### Calculated volume per atom, band gap and formation energy for crystals of space group P4mm that contain oxygen

For 15 crystals of space group P4mm that contain oxygen the volume per atom, band gap and formation energy were computed with PBEsol, using VASP, and the results are listed below.

```
crystal	volume per atom (Å³)	band gap (eV)	formation energy (eV/atom)
LiSnO3	13.307	0.000	-1.326
Re2MoSeO12	14.230	0.000	-1.389
CrSbO3	11.553	0.000	-1.514
IrWMoO9	13.534	0.000	-1.551
CaSn3Pb2O9	13.595	1.255	-1.723
NbSnPb2O6	14.485	0.000	-1.791
Re2WMoO12	13.526	0.000	-1.881
ScNiO3	10.464	0.000	-1.919
BaTiPb2O6	14.504	0.295	-2.090
BaNbNO2	14.149	0.956	-2.400
BaHfSnPbO6	13.942	2.531	-2.500
BaZrCl2O2	18.690	1.801	-2.701
Ca2HfSnO6	13.431	3.275	-2.816
BaSrZrSnO6	14.056	2.503	-2.871
SrZrTiPbO6	13.185	1.797	-2.903
```

The formation energy and the band gap broadly run in opposite directions here. A higher formation energy usually means a smaller band gap, though not in every case. The trend does not hold everywhere. CaSn3Pb2O9 has a higher formation energy than ScNiO3 (−1.723 eV/atom vs. −1.919 eV/atom), and still its band gap (1.255 eV) is larger than that of ScNiO3 (0.000 eV).

Averaged over the 3 entries that contain zirconium, the formation energy is −2.825 eV/atom, compared with −1.908 eV/atom for the remaining ones. The highest formation energy in the table belongs to LiSnO3 (−1.326 eV/atom), and the lowest to SrZrTiPbO6 (−2.903 eV/atom). Measured band gaps are usually larger than the ones PBEsol gives.